# Computed maximum gap near the Fermi level and defect formation energy of point defects in crystals that contain niobium

r2SCAN calculations with VASP were performed for 11 point defects in crystals that contain niobium, and the resulting maximum gap near the Fermi level and defect formation energy are given in the table.

```
crystal      crystal structure                                               defect  max. gap near the Fermi level (eV)  defect formation energy (eV)
LiNbO3                     R3c                    Li interstitial, cell of 41 atoms                               3.458                          −0.6
K3TaNb2O9                 Amm2                     H interstitial, cell of 31 atoms                               2.237                           0.8
HfNb2O6               P4_2/mnm                         Nb vacancy, cell of 35 atoms                               2.047                           2.2
TaNbAl2O8                 Pnc2                  Al-on-Nb antisite, cell of 48 atoms                               2.818                           4.7
KNbO3                     P4mm                          K vacancy, cell of 29 atoms                               1.921                           5.0
Ba2LaNbO6                 I4/m                  Ba-on-La antisite, cell of 40 atoms                               3.603                           5.1
LaYNb2O8                    C2            O vacancy (site 1 of 4), cell of 23 atoms                               2.790                           6.2
NbAlO4                P2_12_12  O vacancy (next to 1 Al and 2 Nb), cell of 23 atoms                               2.182                           6.7
Ba3MgTaNbO9               P3m1  O vacancy (next to 1 Mg and 1 Ta), cell of 29 atoms                               2.611                           6.9
KLi4NbO5                   P-1            O vacancy (site 3 of 5), cell of 43 atoms                               3.002                           6.9
TaNb3Al4O16               Immm           Al vacancy (site 1 of 2), cell of 23 atoms                               1.788                          13.1
```

With 13.1 eV, the defect formation energy of the Al vacancy in TaNb3Al4O16 is the highest in the set. The lowest defect formation energy, −0.6 eV, is calculated for the Li interstitial in LiNbO3. No clear relation between maximum gap near the Fermi level and defect formation energy is apparent in this set. For the 3 crystals that contain aluminium, the defect formation energy averages 8.2 eV, against 4.1 eV for all other entries.